For 10 crystals of four elements, PET-OMat-S calculations in UPET yield the shear modulus and transverse speed of sound shown in the table.

```
crystal      structure  shear modulus (GPa)  transverse speed of sound (km/s)
Al4NiRhRu2        R-3m                  109                             3.826
Mg2Zn2CdTe5         Pm                   16                             1.820
Cd8Te3Se4S         R3m                   14                             1.601
SnPb5Se3S3          Cm                   21                             1.690
Al3InSb3As         R3m                   27                             2.463
VMnSbAs           P3m1                   37                             2.323
TaNbCr2N2         P4mm                  150                             3.879
Sc3GaInN5           Cm                  109                             4.401
Y2TiMnO6        P2_1/m                   70                             3.658
IrRu5WMo          Amm2                  140                             3.142
```

TaNbCr2N2 tops the table in shear modulus with 150 GPa. Cd8Te3Se4S sits at the bottom with 14 GPa. A higher shear modulus usually goes with a higher transverse speed of sound in this set. The trend fails for IrRu5WMo against Al4NiRhRu2: IrRu5WMo leads in shear modulus (140 GPa against 109 GPa), but its transverse speed of sound is lower (3.142 km/s against 3.826 km/s).